Table of outward shift of the neighbours, maximum shift of a host atom and defect formation energy for zinc vacancies

The outward shift of the neighbours, maximum shift of a host atom and defect formation energy of 8 zinc vacancies are collected here. Each value is the result of a calculation with SevenNet-l3i5 in SevenNet 0.13.0.

\begin{tabular}{lrrrrr}
\hline
crystal & crystal structure & defect & mean outward shift of neighbours (Å) & max. shift of a host atom (Å) & defect formation energy (eV) \\
\hline
BaZnAsF & P4/nmm & Zn vacancy, cell of 31 atoms & 0.0 & 0.18 & 1.16 \\
CaZn2P2 & P-3m1 & Zn vacancy, cell of 29 atoms & 0.1 & 0.16 & 1.42 \\
ZnS & I-4m2 & Zn vacancy, −1.2\% biaxial strain in the (001) plane, cell of 31 atoms & -0.1 & 0.12 & 2.06 \\
Na2ZnS2 & Ibam & Zn vacancy, cell of 29 atoms & 0.2 & 0.83 & 2.32 \\
Zn3TeSeS & P3m1 & Zn vacancy (next to 3 S and 1 Se), cell of 23 atoms & 0.0 & 0.15 & 2.35 \\
Zn2SeS & R3m & Zn vacancy (next to 3 S and 1 Se), cell of 27 atoms & 0.0 & 0.17 & 3.30 \\
Zn2Cd3S5 & Cm & Zn vacancy (site 2 of 2), cell of 29 atoms & 0.0 & 0.13 & 3.51 \\
MgZn3O4 & Amm2 & Zn vacancy (site 1 of 2), cell of 31 atoms & 0.2 & 0.26 & 5.37 \\
\hline
\end{tabular}

The defect formation energy is highest for the Zn vacancy in MgZn3O4, at 5.37 eV, and lowest for the Zn vacancy in BaZnAsF, at 1.16 eV. Knowing the defect formation energy of a crystal here says little about its outward shift of the neighbours. The defects are neutral. Their energies are for atoms exchanged with the pure elements.